Density, maximum atomic spin moment and band gap for a set of crystals that contain fluorine

Calculations with PBEsol in VASP 6.6.1 provide the density, maximum atomic spin moment and band gap of the 12 crystals that contain fluorine shown in the table below.

| crystal | structure | density (g/cm³) | max. spin moment of an atom (μB) | band gap (eV) |
|---|---|---|---|---|
| CsRbMnF6 | F-43m | 3.919 | 2.7 | 2.517 |
| Rb2KCrF6 | Fm-3m | 3.679 | 2.8 | 2.377 |
| ZrMnF6 | Fm-3m | 3.121 | 4.6 | 2.367 |
| Rb3CrF6 | I4/mmm | 3.668 | 2.8 | 1.931 |
| Rb2LiMoF6 | Fm-3m | 4.501 | 2.5 | 1.832 |
| TlNiAgF4 | I4mm | 7.350 | 1.7 | 0.530 |
| CoF2 | P4_2/mnm | 4.740 | 2.6 | 0.173 |
| KCr2TlF6 | Fm-3m | 5.379 | 3.7 | 0.000 |
| TiF3 | ReO3 type | 2.925 | 0.9 | 0.000 |
| Na2MnAgF6 | Fm-3m | 3.622 | 3.8 | 0.000 |
| LiVF4 | I4_1md | 3.462 | 1.9 | 0.000 |
| Rb2MnAgF6 | Fm-3m | 4.727 | 3.7 | 0.000 |

Of the crystals listed, TlNiAgF4 has the highest density, at 7.350 g/cm³, and TiF3 the lowest density, at 2.925 g/cm³. Comparing the maximum atomic spin moment with the density across the table reveals no consistent pattern. The 3 crystals that contain silver have a mean density of 5.233 g/cm³, compared with 3.933 g/cm³ for the remainder.

Band gaps calculated with PBEsol are usually smaller than measured ones.